Densities of states near the Fermi level of crystals that contain scandium

We ran r2SCAN calculations in GPAW on 9 crystals that contain scandium, and the table shows the resulting densities of states near the Fermi level. The crystal structures used here had been relaxed beforehand with PBEsol. The mean atomic mass is included for reference and is fixed by the formula, not by any calculation.

```
crystal,mean atomic mass (u),DOS within 0.2 eV of the Fermi level (states/eV per atom)
ScP2 (P6/mmm),35.63,0.439
CaScGeH (P-6m2),39.67,0.086
Sc6SiSnB (P-6),47.48,1.314
YScP2 (P4/mmm),48.95,0.083
Ca2Mg2ScHfGe4 (Amm2),64.27,0.325
ScSb (rock salt),83.36,0.144
ScTaGe4 (F222),86.07,0.318
ScHfCu2 (Pm),87.63,0.540
ScIn3 (Cu3Au type),97.35,0.461
```

No clear trend links the density of states near the Fermi level to the mean atomic mass in the data shown here. Of all the crystals in the table, Sc6SiSnB has the highest density of states near the Fermi level at 1.314 states/eV per atom, while YScP2 has the lowest at 0.083 states/eV per atom.